This table holds calculated values, not measured ones: the formation energy and density of states near the Fermi level of 6 crystals of space group P2/m, obtained with r2SCAN+D3(BJ) in GPAW. The mean atomic mass is not a result of the calculations. It follows from the formula.

```json
[
  {"crystal": "NbAlAs2Cl2", "formation energy (eV/atom)": -0.60, "mean atomic mass (u)": 56.77, "DOS within 0.2 eV of the Fermi level (states/eV per atom)": 0.36},
  {"crystal": "TaSnS4", "formation energy (eV/atom)": -0.89, "mean atomic mass (u)": 71.32, "DOS within 0.2 eV of the Fermi level (states/eV per atom)": 0.40},
  {"crystal": "NbAlAs2Br2", "formation energy (eV/atom)": -0.42, "mean atomic mass (u)": 71.59, "DOS within 0.2 eV of the Fermi level (states/eV per atom)": 0.45},
  {"crystal": "VSnSe4", "formation energy (eV/atom)": -0.57, "mean atomic mass (u)": 80.92, "DOS within 0.2 eV of the Fermi level (states/eV per atom)": 0.52},
  {"crystal": "NbAlAs2I2", "formation energy (eV/atom)": -0.28, "mean atomic mass (u)": 87.26, "DOS within 0.2 eV of the Fermi level (states/eV per atom)": 0.54},
  {"crystal": "ZrSnSe4", "formation energy (eV/atom)": -0.95, "mean atomic mass (u)": 87.64, "DOS within 0.2 eV of the Fermi level (states/eV per atom)": 0.16}
]
```

A higher density of states near the Fermi level usually goes with a higher formation energy here. Compare TaSnS4 with NbAlAs2Cl2. Although TaSnS4 has the higher density of states near the Fermi level, 0.40 states/eV per atom against 0.36 states/eV per atom, its formation energy of -0.89 eV/atom is lower than that of NbAlAs2Cl2, -0.60 eV/atom. I find the highest formation energy for NbAlAs2I2, -0.28 eV/atom, and the lowest for ZrSnSe4, -0.95 eV/atom.